What follows is a set of 9 films that contain oxygen, with the mean nearest-neighbour distance and electron affinity of each worked out by calculation with PBE in Quantum ESPRESSO 7.5.

\begin{tabular}{lrrrr}
\hline
crystal & crystal structure & film & mean nearest-neighbour distance (Å) & electron affinity (eV) \\
\hline
NbSi2BiO8(100) & I-4m2 & 3.4 Å & 1.7194 & 5.314 \\
TiO2(001) & P4\_2/mnm & 5.9 Å & 1.7977 & 4.161 \\
Al4GeO8(001) & C2/m & 7.6 Å & 1.7993 & 4.912 \\
GeO2(001) & Pa-3 & 9.5 Å & 1.8160 & 5.513 \\
ZnCdO2(11-20) & R3m & 3.4 Å & 1.9145 & 3.968 \\
LuTaO4(001) & P2/c & 10.5 Å & 1.9408 & 2.960 \\
LaAl2BiO6(100) & I-42m & 8.1 Å & 1.9790 & 3.577 \\
MgO(110) & rock salt & 9.0 Å & 2.0477 & 2.643 \\
Bi2SeO2(101) & I4/mmm & 3.7 Å & 2.2974 & 3.434 \\
\hline
\end{tabular}

As a loose trend, the electron affinity is smaller in those crystals whose mean nearest-neighbour distance is larger. The comparison of GeO2(001) with TiO2(001) goes against the trend. With 1.8160 Å to 1.7977 Å, GeO2(001) has the larger mean nearest-neighbour distance, but with 5.513 eV to 4.161 eV, its electron affinity is the larger of the two. For electron affinity, GeO2(001) sits at the upper end of the table with 5.513 eV and MgO(110) at the lower end with 2.643 eV. With a mean nearest-neighbour distance of 1.7977 Å, TiO2(001) nearly matches GeO2(001) at 1.8160 Å, yet the two part company on electron affinity, with 4.161 eV and 5.513 eV.